### Comparing gap between filled and empty levels and maximum atomic spin moment across point defects in crystals that contain chlorine

We used GPAW with PBEsol to calculate the gap between filled and empty levels and maximum atomic spin moment of 10 point defects in crystals that contain chlorine. The table shows what came out. All crystal structures come from an earlier relaxation with PBE.

| crystal | crystal structure | defect | gap between filled and empty levels (eV) | max. spin moment of an atom (μB) |
|---|---|---|---|---|
| Cd2HgCl6 | – | Cd vacancy, sheet, cell of 26 atoms | 0.18 | 0.148 |
| BaClF | P4/nmm | Te-doped, cell of 24 atoms | 0.15 | 0.343 |
| Sr2NCl | R-3m | In-doped, cell of 28 atoms | 0.00 | 0.128 |
| KAuCl4 | P2_1/c | Zn-doped, cell of 24 atoms | 0.12 | 0.095 |
| Na4Br3Cl | Pm-3m | 16.7% Te | 0.00 | 0.346 |
| TlCl | rock salt | Te-doped, cell of 32 atoms | 0.00 | 0.241 |
| Cs2HfCl6 | Fm-3m | Te-doped, cell of 36 atoms | 0.00 | 0.346 |
| RbVCl3 | P6_3/mmc | 16.7% S | 0.00 | 2.123 |
| MgCl2 | P4_2/mnm | S-doped, −1% biaxial strain in the (001) plane, cell of 24 atoms | 0.90 | 0.447 |
| Li2BrCl | P4/mmm | Pb-doped, cell of 32 atoms | 0.68 | 0.206 |

In this table we could not see any clear relation between the gap between filled and empty levels and the maximum atomic spin moment.